### Comparison of crystals of space group P4/nmm by elastic constant C44 and linear thermal expansion coefficient at 300 K

Below are 15 crystals of space group P4/nmm with their elastic constant C44 and linear thermal expansion coefficient at 300 K, each calculated in VASP 6.6.1 using PBEsol.

| crystal | C44 (GPa) | linear thermal expansion at 300 K (×10⁻⁶/K) |
|---|---|---|
| HfCd | 61.3 | 12.30 |
| SrHBr | 26.7 | 21.45 |
| CaZnAsF | 29.5 | 17.34 |
| ZrSiS | 90.1 | 7.77 |
| YAgSb2 | 39.0 | 14.49 |
| LiBeAs | 35.9 | 18.94 |
| LaAgSb2 | 39.3 | 13.66 |
| LiBeP | 42.6 | 17.08 |
| HfGeS | 81.8 | 8.98 |
| HfAu | 92.1 | 8.91 |
| HfGeTe | 79.1 | 10.13 |
| ZrSiO | 103.0 | 9.45 |
| KNaTe | 9.3 | 32.18 |
| CaAgTeF | 29.3 | 20.31 |
| ZrAg | 77.8 | 9.69 |

A higher elastic constant C44 mostly comes with a smaller linear thermal expansion coefficient at 300 K. Exceptions exist, among them ZrSiO and ZrSiS. The elastic constant C44 of ZrSiO is higher (103.0 GPa versus 90.1 GPa), while its linear thermal expansion coefficient at 300 K is larger (9.45 ×10⁻⁶/K versus 7.77 ×10⁻⁶/K).